# Calculated volume per atom and density of elemental crystals

Each row of the table is one of 8 elemental crystals, and the columns give its volume per atom and density. The numbers were calculated in ABACUS with AM05.

| crystal | structure | volume per atom (Å³) | density (g/cm³) |
|---|---|---|---|
| Na | bcc | 37.30 | 1.0 |
| Al | fcc | 16.02 | 2.8 |
| Ti | bcc | 16.63 | 4.8 |
| Mo | bcc | 15.29 | 10.4 |
| Ag | fcc | 16.64 | 10.8 |
| Rh | fcc | 13.44 | 12.7 |
| W | bcc | 15.58 | 19.6 |
| Pt | fcc | 14.87 | 21.8 |

Na has the largest volume per atom in the table, at 37.30 Å³. The smallest volume per atom belongs to Rh, at 13.44 Å³. The volume per atom and the density mostly move in opposite directions: a larger volume per atom usually comes with a lower density.

Ag and Al go against this tendency. Ag has the larger volume per atom of the two (16.64 Å³ against 16.02 Å³), yet its density (10.8 g/cm³) is higher than that of Al (2.8 g/cm³). With a mean atomic mass of 108 u against 27 u, Ag is denser than Al even though each of its atoms occupies more volume.